**Elastic constant C44, volume per atom and elastic constant C13 of crystals of space group P4/mmm that contain oxygen**

The table below lists 13 crystals of space group P4/mmm that contain oxygen. For each crystal it gives the elastic constant C44, volume per atom and elastic constant C13. All values were calculated with LDA in VASP.

| crystal | C44 (GPa) | volume per atom (Å³) | C13 (GPa) |
|---|---|---|---|
| Ba2TaAlO6 | 132.0 | 12.54 | 114.6 |
| Sr2TiMnO6 | 122.7 | 10.97 | 113.8 |
| Ba2TaFeO6 | 110.0 | 12.69 | 98.3 |
| La2ScAlO6 | 88.8 | 11.64 | 106.7 |
| Ca2TaAlO6 | 83.6 | 11.27 | 100.9 |
| Ba2ZrPbO6 | 76.4 | 14.82 | 82.5 |
| W3MoO12 | 67.4 | 13.56 | 49.0 |
| BaCaHf2O6 | 62.4 | 13.55 | 81.6 |
| Sr2ZrPbO6 | 61.9 | 14.21 | 78.5 |
| ZrGe2SnO6 | 52.3 | 13.01 | 95.7 |
| NaTaSO2 | 49.4 | 14.93 | 40.0 |
| Ca2ZrPbO6 | 48.6 | 13.88 | 78.0 |
| CaNbSO2 | 17.8 | 15.18 | 40.7 |

Which crystal has the highest elastic constant C44? The answer is Ba2TaAlO6, with 132.0 GPa. The lowest elastic constant C44 is found for CaNbSO2, with 17.8 GPa. The elastic constant C44 and the elastic constant C13 tend to move together. Where the elastic constant C44 is higher, the elastic constant C13 is usually higher too. A few crystals may not follow this. Here is one exception. The elastic constant C44 of W3MoO12 is 67.4 GPa, and that of ZrGe2SnO6 is 52.3 GPa. So W3MoO12 has the higher elastic constant C44. But the elastic constant C13 of W3MoO12 is lower: 49.0 GPa, compared with 95.7 GPa for ZrGe2SnO6. A similar elastic constant C44 does not mean a similar elastic constant C13. NaTaSO2 has 49.4 GPa and Ca2ZrPbO6 has 48.6 GPa. Yet their elastic constant C13 values are 40.0 GPa and 78.0 GPa.